Calculations with PBE in the unnamed plane-wave code were carried out for 7 sheets that contain tellurium. The table gives the resulting mean nearest-neighbour distance, in-plane Young's modulus and band gap.

```
crystal    mean nearest-neighbour distance (Å)  in-plane Young's modulus (N/m)  band gap (eV)
W2MoTe3S3                               2.5295                          106.93            1.1
Ga2TeSe                                 2.5357                           57.92            1.2
HfTeSe                                  2.7564                           53.55            0.0
GaInTe3                                 2.7454                           47.47            0.2
AlInTe2                                 2.7367                           46.14            1.5
GaInTe2                                 2.7232                           44.58            1.2
SnTeSe                                  2.8384                           22.68            0.0
```

In most cases, a crystal with a larger band gap has a smaller mean nearest-neighbour distance. The tendency does not hold for AlInTe2 and W2MoTe3S3. Although the band gap of AlInTe2 is larger (1.5 eV, compared with 1.1 eV), its mean nearest-neighbour distance of 2.7367 Å is larger than the 2.5295 Å of W2MoTe3S3.